# Computed density, density of states near the Fermi level and mean nearest-neighbour distance of crystals that contain gallium

For 19 crystals that contain gallium, the density, density of states near the Fermi level and mean nearest-neighbour distance were computed with Quantum ESPRESSO 7.5 using PBEsol. The values are collected in the table below.

```
crystal      structure  density (g/cm³)  DOS within 0.2 eV of the Fermi level (states/eV per atom)  mean nearest-neighbour distance (Å)
GaRu3           I4/mmm           11.494                                                       1.17                                2.618
CsGaRu2O6       P4/mmm            6.444                                                       0.30                                1.960
Ga2SbP             R3m            5.019                                                       0.04                                2.431
GaFe2Co        Heusler            8.781                                                       1.11                                2.453
AlGaAsN           Pmm2            4.803                                                       0.17                                2.092
Al2GaNi2          P3m1            5.960                                                       0.27                                2.413
Ti4AlGa3          Pmmm            5.821                                                       0.76                                2.768
GaGe          wurtzite            5.317                                                       0.38                                2.424
AlGa2Sb2As       I-4m2            6.301                                                       0.37                                2.743
Ga2CO             P3m1            5.639                                                       0.12                                1.969
GaInB2N4        P4/mmm            6.018                                                       0.09                                1.827
LaGaIn           P-6m2            6.963                                                       0.55                                2.870
Ga3Sb2N          I-4m2            5.950                                                       0.33                                2.347
GaInSb2N4         P3m1            6.074                                                       0.24                                2.073
Nb4AlGa3          Pmmm            7.836                                                       0.54                                2.800
TaGa3       Cu3Au type           10.333                                                       0.64                                2.809
Mg4GaSb           R-3m            3.346                                                       0.19                                2.734
Sc6GaTe2         P-62m            5.064                                                       1.20                                2.856
Ga2Pb        CdI2 type            8.411                                                       0.39                                2.826
```

Of the crystals listed, Sc6GaTe2 has the highest density of states near the Fermi level, at 1.20 states/eV per atom, and Ga2SbP the lowest, at 0.04 states/eV per atom. Where the density of states near the Fermi level is higher, the mean nearest-neighbour distance is usually larger too. Counter to this trend, the density of states near the Fermi level of CsGaRu2O6 (0.30 states/eV per atom) is higher than that of Ga2SbP (0.04 states/eV per atom), and yet the mean nearest-neighbour distance of CsGaRu2O6 (1.960 Å) is smaller than that of Ga2SbP (2.431 Å). The 4 crystals that contain nitrogen have a mean density of states near the Fermi level of 0.21 states/eV per atom, compared with 0.54 states/eV per atom for the rest.